For 15 crystals of space group C2, the effective electron mass and band gap below were calculated with LDA using GPAW. All calculations use structures relaxed earlier with r2SCAN. Mean atomic masses follow from the formulas, not from the calculations.

| crystal | electron mass (mₑ) | mean atomic mass (u) | band gap (eV) |
|---|---|---|---|
| GeC3O8 | 0.91 | 19.7 | 4.28 |
| Li4ZrTiO6 | 1.00 | 21.9 | 2.90 |
| Si2GeSnO8 | 0.59 | 31.3 | 3.34 |
| Sc3Al2InN6 | 0.47 | 32.3 | 1.21 |
| Sc3Ga2InN6 | 0.52 | 39.4 | 1.50 |
| ZrSnO4 | 0.75 | 45.7 | 2.55 |
| Ga3InCd2S8 | 0.20 | 57.5 | 0.90 |
| Ga5As2P3 | 0.07 | 59.1 | 1.13 |
| GaIn3Cd2S8 | 0.18 | 64.0 | 0.78 |
| Sn2SeS3 | 0.31 | 68.8 | 1.61 |
| MgAlInTe2S2 | 0.22 | 69.3 | 1.29 |
| CaAlInTe2S2 | 0.29 | 71.6 | 2.10 |
| Sn4TeSeS6 | 0.32 | 72.8 | 1.37 |
| Sn2TeS3 | 0.32 | 76.9 | 1.34 |
| AlInHgTe2S2 | 0.13 | 94.5 | 0.67 |

Band gap and effective electron mass tend to rise together: a larger band gap mostly means a larger effective electron mass. Against this, CaAlInTe2S2 has a larger band gap than Sc3Al2InN6 (2.10 eV against 1.21 eV) but a smaller effective electron mass (0.29 mₑ against 0.47 mₑ). The effective electron mass ranges from 0.07 mₑ for Ga5As2P3 to 1.00 mₑ for Li4ZrTiO6.